Computed elastic constant C33, lattice parameter c, Debye temperature and elastic constant C11 of selected crystals of space group I-42m

For 8 crystals of space group I-42m, we calculated the elastic constant C33, lattice parameter c, Debye temperature and elastic constant C11 with PET-OMAD-S+D3(BJ), using UPET 0.3.1, and collect the results in the following table.

```
crystal     C33 (GPa)    c (Å)  elastic Debye temperature (K)  C11 (GPa)
In4GeBi2Te         52  13.0137                            146      52.56
In4GeSb2Te         59  12.7614                            178      59.65
In4GeP2Te          75  12.1787                            222      72.65
InCd2AgSe4         65  11.8401                            170      67.50
InCd2CuSe4         75  11.8202                            192      72.36
LiInCd2Se4         57  11.7510                            180      54.01
NaInCd2Se4         46  11.5938                            145      55.28
Mg2AlAgS4          79  10.6864                            302      84.60
```

At the two ends of the range in elastic constant C11 are Mg2AlAgS4, with 84.60 GPa, and In4GeBi2Te, with 52.56 GPa. In most cases, a higher elastic constant C11 goes together with a higher elastic constant C33. A comparison of NaInCd2Se4 with In4GeBi2Te runs against this tendency: NaInCd2Se4 has a higher elastic constant C11 (55.28 GPa against 52.56 GPa), and yet its elastic constant C33, 46 GPa, is lower than the 52 GPa of In4GeBi2Te.